# Films with (11-20) faces compared by mean nearest-neighbour distance and net spin moment per atom

Using PBE in the unnamed plane-wave code, mean nearest-neighbour distance and net spin moment per atom were calculated for 10 films with (11-20) faces, and the table gives the results.

```
crystal	crystal structure	film	mean nearest-neighbour distance (Å)	net moment per atom (μB)
CaEu(11-20)	WC type	9.7 Å	3.86	3.7
Fe5Ni(11-20)	R-3m	7.8 Å	2.34	2.3
CoPt(11-20)	–	8 Å, Co at the surface	2.54	1.2
NaFeO2(11-20)	R-3m	4.6 Å	1.99	0.9
Co2Pt3Ir(11-20)	–	8 Å, Ir at the surface	2.58	0.9
ErTlTeSe(11-20)	R3m	4.3 Å	2.88	0.7
MnNiTeSe(11-20)	P3m1	5.8 Å	2.44	0.6
Ni3Ir(11-20)	R-3m	7.8 Å	2.44	0.6
MnZn4Se5(11-20)	R3m	4.1 Å	2.41	0.5
CeZnAgAs2(11-20)	P3m1	6.5 Å	2.62	0.2
```

Here, knowing the mean nearest-neighbour distance of a crystal says little about its net spin moment per atom.